**Table of density of states at the Fermi level and density of states near the Fermi level for crystals that contain sulfur**

This entry collects density of states at the Fermi level and density of states near the Fermi level of 12 crystals that contain sulfur, each obtained with PBE+D3(BJ) in VASP 6.6.1.

| crystal | DOS at the Fermi level (states/eV per atom) | DOS within 0.2 eV of the Fermi level (states/eV per atom) |
|---|---|---|
| TiSeS (C2/m) | 0.21 | 0.221 |
| TiSnSe2S2 (P2/m) | 0.26 | 0.253 |
| TiSeS (P-3m1) | 0.28 | 0.277 |
| WSnSe2S2 (P-6m2) | 0.29 | 0.295 |
| NbSn2Se3S3 (P3m1) | 0.29 | 0.256 |
| IrS2 (CdI2 type) | 0.47 | 0.531 |
| TaS2 (R-3m) | 0.48 | 0.478 |
| TaWSe2S2 (P3m1) | 0.49 | 0.429 |
| NbWSe2S2 (P-6m2) | 0.51 | 0.475 |
| TiSnSe2S2 (P3m1) | 0.57 | 0.534 |
| TaS2 (P6_3/mmc) | 0.82 | 0.747 |
| TaTeS (P-6m2) | 1.40 | 1.105 |

In general, the density of states at the Fermi level is higher where the density of states near the Fermi level is higher. Compare IrS2 with TaWSe2S2: the density of states near the Fermi level is 0.531 states/eV per atom against 0.429 states/eV per atom, while the density of states at the Fermi level is 0.47 states/eV per atom against 0.49 states/eV per atom, so the density of states at the Fermi level of IrS2 is lower despite its higher density of states near the Fermi level.